Volume per atom and transverse speed of sound computed for crystals that contain lanthanum

The volume per atom and transverse speed of sound given below for 11 crystals that contain lanthanum come from calculations with MACE-MPA-0 in MACE 0.3.16.

| crystal | structure | volume per atom (Å³) | transverse speed of sound (km/s) |
|---|---|---|---|
| La2Br3Cl3 | P-3 | 29.8 | 1.869 |
| LaPbBi2 | P4/mmm | 31.6 | 0.887 |
| KLaZr2O6 | Pmm2 | 14.8 | 3.472 |
| La3TiAl2O9 | P4/mmm | 11.5 | 4.154 |
| La2AlRuO6 | Fm-3m | 11.9 | 2.933 |
| KLaHf2O6 | P4/mmm | 14.0 | 3.460 |
| La2AlFeO6 | P4/mmm | 11.7 | 3.983 |
| La3MgO | Pm-3m | 26.5 | 2.194 |
| LaTaGe2O8 | I-4m2 | 13.0 | 3.177 |
| LaPtBi | half-Heusler | 27.9 | 1.709 |
| LaNbSn2O6 | C2/m | 16.1 | 2.536 |

As a rule, though not in every case, the crystals with a larger volume per atom are those with a lower transverse speed of sound. KLaZr2O6 and La2AlRuO6 run against this tendency. Although the volume per atom of KLaZr2O6 is larger, 14.8 Å³ as against 11.9 Å³, its transverse speed of sound (3.472 km/s) is higher than that of La2AlRuO6 (2.933 km/s). For the 8 crystals that contain oxygen, the mean volume per atom comes to 14.9 Å³, and for the rest it comes to 29.8 Å³. At one end of the range sits LaPbBi2, whose volume per atom is 31.6 Å³, and at the other end sits La3TiAl2O9, with 11.5 Å³.